The table below lists 7 crystals of space group I-4m2 that contain platinum together with their density, Fermi velocity, maximum atomic spin moment and lattice parameter a, all of which were calculated with PBEsol in VASP.

```
crystal,density (g/cm³),mean Fermi velocity (×10⁵ m/s),max. spin moment of an atom (μB),a (Å)
Co2PtIr,16.759,2.752,1.4,3.6660
Ni2PdPt,13.659,2.505,0.7,3.6749
CoNiPt2,16.322,2.852,1.8,3.6888
CoCuPt2,16.175,2.637,1.8,3.7024
MnFePt2,15.268,3.078,3.3,3.7258
Cu2PtRh,13.594,1.940,0.2,3.7345
FeCoPt2,15.916,2.985,2.9,3.7387
```

If we order the crystals by maximum atomic spin moment, we see that those with a larger maximum atomic spin moment mostly also have a higher Fermi velocity, though not in every case. CoCuPt2 and Co2PtIr run against this tendency. CoCuPt2 has the larger maximum atomic spin moment (1.8 μB against 1.4 μB), while its Fermi velocity of 2.637 ×10⁵ m/s is lower than the 2.752 ×10⁵ m/s of Co2PtIr. Of all the crystals in the table, MnFePt2 has the largest maximum atomic spin moment, at 3.3 μB, whereas Cu2PtRh has the smallest maximum atomic spin moment, at 0.2 μB.